### The effective electron mass, band gap and density of crystals that contain zinc

Using VASP 6.6.1 with PBE, the effective electron mass, band gap and density were computed for 9 crystals that contain zinc. The table below summarises the results.

```
crystal             structure  electron mass (mₑ)  band gap (eV)  density (g/cm³)
NaZnF3       cubic perovskite               0.458           3.19             3.61
ZnIn2S4                spinel               0.112           1.11             4.53
Mg4Zn4Te7Se                Pm               0.145           1.10             4.43
Zn4SiGeO8                 I-4               0.287           2.22             4.76
MgZn3HgTe5                R3m               0.054           0.37             5.51
MgZn7O8                    Pm               0.172           0.97             5.11
ZnCd5Se5S                  Cm               0.065           0.59             5.20
Mg3ZnO4                 Pm-3m               0.269           2.12             4.31
Zn3Be2Hg3S8              P3m1               0.125           0.34             5.30
```

Crystals with a larger band gap tended to have a lower density. Compared with Mg4Zn4Te7Se, Zn4SiGeO8 had a larger band gap, 2.22 eV against 1.10 eV, and yet a higher density, 4.76 g/cm³ against 4.43 g/cm³, contrary to the tendency. The highest density in the table was that of MgZn3HgTe5 (5.51 g/cm³), and the lowest was that of NaZnF3 (3.61 g/cm³).